Below are 11 elemental crystals. For each, the density and volume per atom were calculated. The calculations used PBE+D3 in ABINIT.

```json
[
  {"crystal": "Be (hcp)", "density (g/cm³)": 2.0, "volume per atom (Å³)": 7.6},
  {"crystal": "Ir (hcp)", "density (g/cm³)": 22.5, "volume per atom (Å³)": 14.2},
  {"crystal": "Pt (hcp)", "density (g/cm³)": 21.3, "volume per atom (Å³)": 15.2},
  {"crystal": "Al (hcp)", "density (g/cm³)": 2.8, "volume per atom (Å³)": 16.2},
  {"crystal": "Ga (I4/mmm)", "density (g/cm³)": 6.3, "volume per atom (Å³)": 18.3},
  {"crystal": "Ge (I4_1/amd)", "density (g/cm³)": 6.3, "volume per atom (Å³)": 19.0},
  {"crystal": "Ge (Cmmm)", "density (g/cm³)": 6.3, "volume per atom (Å³)": 19.1},
  {"crystal": "As (R-3m)", "density (g/cm³)": 5.8, "volume per atom (Å³)": 21.6},
  {"crystal": "Zr (hcp)", "density (g/cm³)": 6.7, "volume per atom (Å³)": 22.5},
  {"crystal": "Sn (fcc)", "density (g/cm³)": 7.2, "volume per atom (Å³)": 27.4},
  {"crystal": "Sb (Pmma)", "density (g/cm³)": 6.8, "volume per atom (Å³)": 29.8}
]
```

The table shows no clear relation between the density and the volume per atom. To get the density, divide the mean atomic mass by the volume per atom. Use u for the mass and Å³ for the volume. Then multiply by 1.6605 for g/cm³.